Computed maximum shift of a host atom, outward shift of the neighbours and defect formation energy of selected germanium vacancies

For 14 germanium vacancies, the maximum shift of a host atom, outward shift of the neighbours and defect formation energy were calculated with MACE-MPA-0 using MACE, and the results are given below.

| crystal | crystal structure | defect | max. shift of a host atom (Å) | mean outward shift of neighbours (Å) | defect formation energy (eV) |
|---|---|---|---|---|---|
| Ge2Sn | P3m1 | Ge vacancy (site 7 of 8), cell of 35 atoms | 0.6 | −0.2 | 2.260 |
| Ge7C | P-43m | Ge vacancy (next to 4 Ge), cell of 31 atoms | 0.5 | −0.4 | 1.155 |
| Sr2Al2GaGe | Pmm2 | Ge vacancy, cell of 23 atoms | 0.2 | −0.1 | 2.238 |
| Si3Ge3N8 | C2 | Ge vacancy (site 2 of 2), cell of 27 atoms | 0.2 | 0.1 | 8.529 |
| Si3Ge2SnN8 | Pm | Ge vacancy (site 1 of 2), cell of 27 atoms | 0.5 | −0.2 | 7.832 |
| Cr3Ge | Pm-3n | Ge vacancy, cell of 31 atoms | 0.1 | −0.1 | 2.733 |
| SiGe2 | P3m1 | Ge vacancy (site 2 of 8), cell of 35 atoms | 0.3 | −0.1 | 2.671 |
| Ge6SnC | P3m1 | Ge vacancy (site 4 of 6), cell of 31 atoms | 0.4 | −0.3 | 1.627 |
| SiGe2SnO8 | Pmmm | Ge vacancy (site 2 of 2), cell of 35 atoms | 0.1 | 0.1 | 10.426 |
| Pt8Si5Ge3 | Pm | Ge vacancy (next to 1 Ge, 6 Pt and 1 Si), cell of 31 atoms | 0.2 | 0.0 | 0.736 |
| SiGe | C2/c | Ge vacancy, cell of 31 atoms | 1.2 | −0.4 | 1.497 |
| Si3Ge2C | P3m1 | Ge vacancy (site 2 of 2), cell of 23 atoms | 0.4 | −0.3 | 1.234 |
| GeC | P6_3mc | Ge vacancy (site 2 of 2), cell of 31 atoms | 0.2 | 0.2 | 4.782 |
| Mg2SiGeO6 | R3 | Ge vacancy, cell of 39 atoms | 0.3 | 0.2 | 10.568 |

As a tendency, the outward shift of the neighbours increases with the defect formation energy, so crystals with a higher defect formation energy mostly show a larger outward shift of the neighbours. Compared with the Ge vacancy in Pt8Si5Ge3, the Ge vacancy in Ge2Sn has a higher defect formation energy (2.260 eV against 0.736 eV) but a smaller outward shift of the neighbours (−0.2 Å against 0.0 Å), which runs against the trend. Another exception is found for the Ge vacancy in Si3Ge2SnN8. With 7.832 eV, its defect formation energy is higher than the 2.238 eV of the Ge vacancy in Sr2Al2GaGe, but its outward shift of the neighbours (−0.2 Å) is smaller than that of the Ge vacancy in Sr2Al2GaGe (−0.1 Å). The defect formation energy ranges from 0.736 eV for the Ge vacancy in Pt8Si5Ge3 to 10.568 eV for the Ge vacancy in Mg2SiGeO6. All defects are neutral. Their energies refer to atoms exchanged with the pure elements.